Calculated lattice parameter c and mean nearest-neighbour distance for crystals of space group I-4m2 that contain tellurium

Let's start with the table. It holds the lattice parameter c and mean nearest-neighbour distance of 8 crystals of space group I-4m2 that contain tellurium, all computed with AM05 in VASP.

| crystal | c (Å) | mean nearest-neighbour distance (Å) |
|---|---|---|
| PbBi2Te4 | 12.58 | 3.107 |
| SnBi2Te4 | 12.40 | 3.107 |
| GeBi2Te4 | 12.10 | 3.013 |
| GeBiSbTe4 | 11.95 | 2.999 |
| GeSb2Te2Se2 | 11.83 | 2.881 |
| InGeBiTe4 | 11.80 | 2.981 |
| GeBiAsTe4 | 11.66 | 2.935 |
| Sc2GeTe2Se2 | 11.45 | 2.773 |

Of all the crystals here, PbBi2Te4 has the largest lattice parameter c, at 12.58 Å, and Sc2GeTe2Se2 has the smallest, at 11.45 Å. The lattice parameter c and the mean nearest-neighbour distance mostly go up together here. Where the lattice parameter c is larger, the mean nearest-neighbour distance is usually larger too.

One pair that breaks the pattern is GeSb2Te2Se2 and InGeBiTe4. The lattice parameter c of GeSb2Te2Se2 is 11.83 Å and that of InGeBiTe4 is 11.80 Å, yet the mean nearest-neighbour distance of GeSb2Te2Se2, 2.881 Å, is smaller than the 2.981 Å of InGeBiTe4. The lattice parameter c increases steadily in GeBi2Te4 12.10 Å, SnBi2Te4 12.40 Å, PbBi2Te4 12.58 Å, where one element steps down its group in the periodic table.